This table lists distance to the site's neighbours, maximum atomic spin moment, gap between filled and empty levels and change in volume per atom for 9 point defects in crystals that contain oxygen. All values were calculated with HISS in the unnamed code.

```
crystal,crystal structure,defect,mean distance to neighbours (Å),max. spin moment of an atom (μB),gap between filled and empty levels (eV),change in volume (%)
GdTaO4,C2/c,"S-doped, cell of 24 atoms",2.351,6.9,5.462,6.1
MgAl2O4,Cmcm,"Co-doped, cell of 70 atoms",1.974,3.2,4.213,0.5
ZrO2,P2_1/c,12.5% Ru,2.134,1.3,3.313,-1.0
HfSiO4,I4_1/amd,"W-doped, cell of 48 atoms",1.862,0.9,3.050,2.3
SrTiO3,I4/mcm,"Ir-doped, cell of 40 atoms",1.972,0.6,2.072,0.4
SrZrO3,Pnma,8.33% P,2.543,0.5,1.956,7.9
LiNbO3,R3c,25% Si,1.792,1.2,1.869,0.6
La2MgGeO6,R-3,"Sb-doped, cell of 70 atoms",2.057,0.2,1.772,2.2
YVO4,I4_1/a,"Hf-doped, cell of 24 atoms",1.962,0.4,0.313,3.1
```

The maximum atomic spin moment ranges from 0.2 μB for Sb-doped La2MgGeO6 to 6.9 μB for S-doped GdTaO4. Crystals with a larger maximum atomic spin moment mostly have a larger gap between filled and empty levels as well. Compare LiNbO3 with 25% Si with Ir-doped SrTiO3. The maximum atomic spin moment of LiNbO3 with 25% Si, 1.2 μB, is larger than the 0.6 μB of Ir-doped SrTiO3. The gap between filled and empty levels of LiNbO3 with 25% Si, 1.869 eV, is smaller than the 2.072 eV of Ir-doped SrTiO3. This goes against the tendency.